Calculated band gap, volume per atom and formation energy for crystals of space group R3

We calculated the band gap, volume per atom and formation energy for 10 crystals of space group R3, using TPSS in VASP, and collected the results in the table that follows. Unlike the other columns, the mean atomic mass follows from the formula alone.

| crystal | band gap (eV) | volume per atom (Å³) | formation energy (eV/atom) | mean atomic mass (u) |
|---|---|---|---|---|
| Sc2GaInO6 | 3.262 | 11.6 | -2.655 | 37.04 |
| Hf3Si3N8 | 2.822 | 11.7 | -1.190 | 52.27 |
| Zr3Si3N8 | 2.513 | 11.9 | -1.144 | 33.57 |
| AlB5N6 | 5.236 | 6.7 | -1.076 | 13.76 |
| Al4Pt3Rh | 0.000 | 14.5 | -0.994 | 99.51 |
| Al4NiPt3 | 0.000 | 14.1 | -0.922 | 93.98 |
| Al4CuPt3 | 0.000 | 14.4 | -0.836 | 94.59 |
| AlGa5N6 | 2.126 | 11.4 | -0.677 | 38.30 |
| Nb2V3WC3 | 0.000 | 12.2 | -0.436 | 62.06 |
| NbV3W2C3 | 0.000 | 11.9 | -0.394 | 72.16 |

Looking across the table, a higher mean atomic mass tends to come with a smaller band gap. The tendency does not hold for every pair. Sc2GaInO6 has the higher mean atomic mass (37.04 u against 33.57 u for Zr3Si3N8), yet its band gap of 3.262 eV is larger than that of Zr3Si3N8, at 2.513 eV. Of the crystals here, 4 contain nitrogen. Their mean band gap is 3.174 eV, against 0.544 eV for the others.

Calculations like these can't show whether every one of these crystals can be made, and some are known only on paper.